In the table that follows, 16 crystals that contain mercury are listed together with their effective hole mass, band gap and effective electron mass, as calculated with PBEsol in VASP. Band gaps calculated with PBEsol are usually smaller than measured ones.

| crystal | hole mass (mₑ) | band gap (eV) | electron mass (mₑ) |
|---|---|---|---|
| Mg2CdHg3Te6 (C2) | 0.11 | 0.35 | 0.04 |
| Mg8Hg4Te7Se4S (P3m1) | 0.13 | 0.30 | 0.05 |
| Zn3HgSe4 (Cm) | 0.14 | 0.45 | 0.05 |
| In2HgTe4 (I-4) | 0.11 | 0.47 | 0.05 |
| Mg2ZnCdHg2Te6 (Pmm2) | 0.16 | 0.62 | 0.06 |
| ZnHgS2 (P-4m2) | 0.16 | 0.48 | 0.07 |
| ZnHgS2 (Pmn2_1) | 0.19 | 0.46 | 0.08 |
| MgHgS2 (R3m) | 0.27 | 0.70 | 0.10 |
| MgCd3HgS5 (R3m) | 0.27 | 0.66 | 0.10 |
| Mg3Zn3CdHg5S12 (P31m) | 0.29 | 0.71 | 0.11 |
| MgZn4Hg3S8 (Pm) | 0.33 | 0.68 | 0.11 |
| Mg5Cd6HgTe6S6 (P31m) | 0.28 | 0.44 | 0.14 |
| GaInHgS4 (I-4) | 0.36 | 1.32 | 0.17 |
| Cd3HgPb2Te4Se2 (Cm) | 0.47 | 0.73 | 0.23 |
| Cs2Y2Hg2Se3S3 (Cm) | 0.46 | 1.56 | 0.25 |
| Hf4Hg3SnO12 (Im-3) | 1.10 | 2.08 | 2.88 |

- A tendency is seen for the effective electron mass to increase with the effective hole mass: crystals with a larger effective hole mass mostly show a larger effective electron mass.
- Comparison of MgZn4Hg3S8 with Mg5Cd6HgTe6S6 shows a departure from this pattern. The effective hole mass of MgZn4Hg3S8 is larger (0.33 mₑ compared with 0.28 mₑ), whereas its effective electron mass is smaller (0.11 mₑ compared with 0.14 mₑ).
- Among the crystals listed, Hf4Hg3SnO12 has the largest effective electron mass, at 2.88 mₑ, whereas the smallest effective electron mass, 0.04 mₑ, belongs to Mg2CdHg3Te6.